Work function and density of states near the Fermi level computed for films with (11-20) faces

This table contains calculated values of the work function and density of states near the Fermi level for 13 films with (11-20) faces. The calculations were made with BLYP in SIESTA 5.4.2. All structures had been relaxed with PBEsol before the values were calculated.

| crystal | crystal structure | film | work function (eV) | DOS within 0.2 eV of the Fermi level (states/eV per atom) |
|---|---|---|---|---|
| NiCu(11-20) | R-3m | 6.2 Å | 4.09 | 1.13 |
| RuMo(11-20) | WC type | 8.2 Å | 3.46 | 0.97 |
| Co2AsI(11-20) | P-6m2 | 5.4 Å | 4.45 | 0.81 |
| HfMoN2(11-20) | P-6m2 | 8.9 Å | 3.33 | 0.64 |
| TaNbN(11-20) | P3m1 | 7.8 Å | 2.90 | 0.62 |
| NiCuTeSe(11-20) | R3m | 7.3 Å | 4.37 | 0.53 |
| CoCuSi4(11-20) | R-3m | 5.8 Å | 4.47 | 0.52 |
| PdPtBiSb(11-20) | P3m1 | 4.2 Å | 3.47 | 0.51 |
| Ti4C3N(11-20) | R-3m | 4.5 Å | 3.33 | 0.51 |
| TiTaCN(11-20) | R3m | 7.7 Å | 3.00 | 0.44 |
| SnGeSiC(11-20) | R3m | 5.6 Å | 4.38 | 0.43 |
| ScB2(11-20) | P6/mmm | 10.9 Å | 3.14 | 0.38 |
| TaNbC2(11-20) | P-6m2 | 5.5 Å | 3.40 | 0.27 |

No clear relation between the work function and the density of states near the Fermi level is seen in this table. For the 3 crystals that contain copper, the work function averages 4.31 eV. The remaining crystals average 3.49 eV.